### Substitution energy and change in volume per atom of zinc-doped crystals that contain selenium, a worked exercise

Consider the following 7 zinc-doped crystals that contain selenium. Their substitution energy and change in volume per atom were calculated using UPET at the PET-OMAD-S level, and the results are given in the table.

<table>
<tr><th>crystal</th><th>crystal structure</th><th>defect</th><th>substitution energy (eV)</th><th>change in volume (%)</th></tr>
<tr><td>Ag2SeO4</td><td>Fddd</td><td>Zn-doped, cell of 28 atoms</td><td>-1.3</td><td>-4.369</td></tr>
<tr><td>Hg2TeSe</td><td>R3m</td><td>Zn-doped, cell of 28 atoms</td><td>-0.7</td><td>-1.698</td></tr>
<tr><td>GaInCuAgSe4</td><td>I-4</td><td>Zn-doped, cell of 32 atoms</td><td>0.0</td><td>-1.835</td></tr>
<tr><td>GaCuSe2</td><td>P-4m2</td><td>Zn-doped, cell of 32 atoms</td><td>0.0</td><td>-0.417</td></tr>
<tr><td>InCuSe2</td><td>P-4m2</td><td>Zn-doped, cell of 32 atoms</td><td>-0.1</td><td>-1.816</td></tr>
<tr><td>Li2CdGeSe4</td><td>I-42m</td><td>Zn-doped, cell of 40 atoms</td><td>-0.1</td><td>-1.239</td></tr>
<tr><td>Cu3SbSe4</td><td>I-42m</td><td>Zn-doped, cell of 32 atoms</td><td>-0.7</td><td>1.076</td></tr>
</table>

The change in volume per atom does not follow the substitution energy in any obvious way here. Of all the crystals listed, Zn-doped Cu3SbSe4 has the largest change in volume per atom (1.076 %) and Zn-doped Ag2SeO4 the smallest (-4.369 %).

We treat the defects as neutral and quote their energies for exchange of atoms with the pure elements.